Calculated values (GLLB-SC, GPAW 26.7.0) of the minimum direct gaps are tabulated for 7 crystals of space group Pbcn. The crystal structures had been relaxed beforehand with PBEsol. The mean atomic mass is not a calculated result. It follows from the formula.

| crystal | mean atomic mass (u) | minimum direct gap (eV) |
|---|---|---|
| Al2O3 | 20.39 | 9.0 |
| Y2O3 | 45.16 | 8.0 |
| TiO2 | 26.62 | 4.9 |
| Ga2O3 | 37.49 | 4.7 |
| GeO2 | 34.88 | 3.8 |
| SnO2 | 50.24 | 3.4 |
| In2O3 | 55.53 | 2.6 |

Al2O3 has the largest minimum direct gap (9.0 eV) and In2O3 the smallest minimum direct gap (2.6 eV). A larger minimum direct gap tends to go with a lower mean atomic mass, though not in every case. Y2O3 and GeO2 run against this. Y2O3 has the larger minimum direct gap (8.0 eV against 3.8 eV), but its mean atomic mass, 45.16 u, is higher than the 34.88 u of GeO2. In the series Al2O3 9.0 eV, Ga2O3 4.7 eV, In2O3 2.6 eV, one element is replaced by the next one down its group, and the minimum direct gap falls at each step.